# Calculated density, mean nearest-neighbour distance and density of states near the Fermi level for crystals of space group P6_3/mmc that contain boron

For 12 crystals of space group P6_3/mmc that contain boron, the table gives the density, mean nearest-neighbour distance and density of states near the Fermi level as calculated with r2SCAN. The calculations were run in VASP. The mean atomic mass needs no calculation of this kind, since it follows from the formula of each crystal.

```json
[
  {"crystal": "LiB", "density (g/cm³)": 1.36, "mean nearest-neighbour distance (Å)": 1.9339, "DOS within 0.2 eV of the Fermi level (states/eV per atom)": 0.14, "mean atomic mass (u)": 9},
  {"crystal": "MgB", "density (g/cm³)": 2.21, "mean nearest-neighbour distance (Å)": 2.0597, "DOS within 0.2 eV of the Fermi level (states/eV per atom)": 0.22, "mean atomic mass (u)": 18},
  {"crystal": "ScBC", "density (g/cm³)": 4.17, "mean nearest-neighbour distance (Å)": 1.9509, "DOS within 0.2 eV of the Fermi level (states/eV per atom)": 0.12, "mean atomic mass (u)": 23},
  {"crystal": "Cr2AlB", "density (g/cm³)": 5.23, "mean nearest-neighbour distance (Å)": 2.1574, "DOS within 0.2 eV of the Fermi level (states/eV per atom)": 0.79, "mean atomic mass (u)": 35},
  {"crystal": "RuB2", "density (g/cm³)": 7.64, "mean nearest-neighbour distance (Å)": 1.9621, "DOS within 0.2 eV of the Fermi level (states/eV per atom)": 0.32, "mean atomic mass (u)": 41},
  {"crystal": "Ti2GaB", "density (g/cm³)": 4.97, "mean nearest-neighbour distance (Å)": 2.3573, "DOS within 0.2 eV of the Fermi level (states/eV per atom)": 0.57, "mean atomic mass (u)": 44},
  {"crystal": "Ru2B3", "density (g/cm³)": 8.31, "mean nearest-neighbour distance (Å)": 2.0511, "DOS within 0.2 eV of the Fermi level (states/eV per atom)": 0.19, "mean atomic mass (u)": 47},
  {"crystal": "AgB", "density (g/cm³)": 7.64, "mean nearest-neighbour distance (Å)": 2.0439, "DOS within 0.2 eV of the Fermi level (states/eV per atom)": 0.21, "mean atomic mass (u)": 59},
  {"crystal": "Nb2BAs", "density (g/cm³)": 7.57, "mean nearest-neighbour distance (Å)": 2.3858, "DOS within 0.2 eV of the Fermi level (states/eV per atom)": 0.29, "mean atomic mass (u)": 68},
  {"crystal": "ReB2", "density (g/cm³)": 12.62, "mean nearest-neighbour distance (Å)": 1.9584, "DOS within 0.2 eV of the Fermi level (states/eV per atom)": 0.19, "mean atomic mass (u)": 69},
  {"crystal": "Zr2InB", "density (g/cm³)": 6.45, "mean nearest-neighbour distance (Å)": 2.5919, "DOS within 0.2 eV of the Fermi level (states/eV per atom)": 0.57, "mean atomic mass (u)": 77},
  {"crystal": "PtB", "density (g/cm³)": 15.17, "mean nearest-neighbour distance (Å)": 1.9801, "DOS within 0.2 eV of the Fermi level (states/eV per atom)": 0.37, "mean atomic mass (u)": 103}
]
```

As a rule, a higher density goes with a higher mean atomic mass in this table, with some exceptions. Compare Ru2B3 and Zr2InB: the density is higher for Ru2B3 (8.31 g/cm³, against 6.45 g/cm³), but the mean atomic mass is lower (47 u, against 77 u). Although the atoms of Zr2InB are heavier than those of Ru2B3, Zr2InB has the lower density. The reason is the volume per atom, which is 19.8 Å³ for Zr2InB and 9.4 Å³ for Ru2B3. The lowest density belongs to LiB, at 1.36 g/cm³. The highest belongs to PtB, at 15.17 g/cm³.